We calculated the density of states near the Fermi level and net spin moment per atom of 7 crystals that contain nickel with PBE, using SIESTA 5.4.2, and collected the results in the table below. All calculations used structures previously relaxed with PBEsol.

| crystal | structure | DOS within 0.2 eV of the Fermi level (states/eV per atom) | net moment per atom (μB) |
|---|---|---|---|
| Sc2CoNiO6 | P4mm | 0.33 | 0.120 |
| AlCoNiPt | Pmmm | 1.01 | 0.449 |
| CoNiPt | P4/nmm | 1.20 | 0.910 |
| Co2Ni2PdPt | P3m1 | 1.18 | 0.929 |
| FeNi2 | I4/mmm | 0.77 | 1.273 |
| MnFe2Ni3 | P2/m | 0.89 | 1.544 |
| Fe2Co3Ni | Pmm2 | 0.99 | 1.763 |

The values gave no indication of a clear link between the density of states near the Fermi level and the net spin moment per atom. The net spin moment per atom ranged from 0.120 μB for Sc2CoNiO6 to 1.763 μB for Fe2Co3Ni.

These results did not indicate whether all listed crystals are accessible in practice, and some of them have been described only on paper.